Listed below are volume per atom and minimum optical phonon frequency of 19 crystals with the half-Heusler structure. All values were calculated with AM05 using VASP.

```
crystal,volume per atom (Å³),min. optical phonon at Γ (cm⁻¹)
FeNiSb,15.88,169.7
MnNiSb,16.36,186.6
TiNiSb,16.83,215.1
TiPdGe,16.93,207.5
HfPdGe,18.47,172.0
ZrPdGe,18.79,188.0
MnPtSb,19.23,169.3
PtReSb,19.28,106.6
MgCuSb,19.56,165.2
MgPtSb,20.55,137.0
ScPtSb,20.91,157.8
LiMgSb,21.04,139.8
MgAuSb,22.35,123.2
MgAgSb,22.62,136.3
ThNiSn,22.82,149.3
YPtSb,23.15,131.8
ThPdSn,25.17,133.4
ThPtSn,25.42,113.5
MgInSb,28.84,95.0
```

Volume per atom ranges from 15.88 Å³ for FeNiSb to 28.84 Å³ for MgInSb. As a rule, though not in every case, the crystals with a larger volume per atom have a lower minimum optical phonon frequency. An exception is ThNiSn. Its volume per atom, 22.82 Å³, is larger than that of PtReSb, 19.28 Å³, but its minimum optical phonon frequency, 149.3 cm⁻¹, is higher than the 106.6 cm⁻¹ of PtReSb.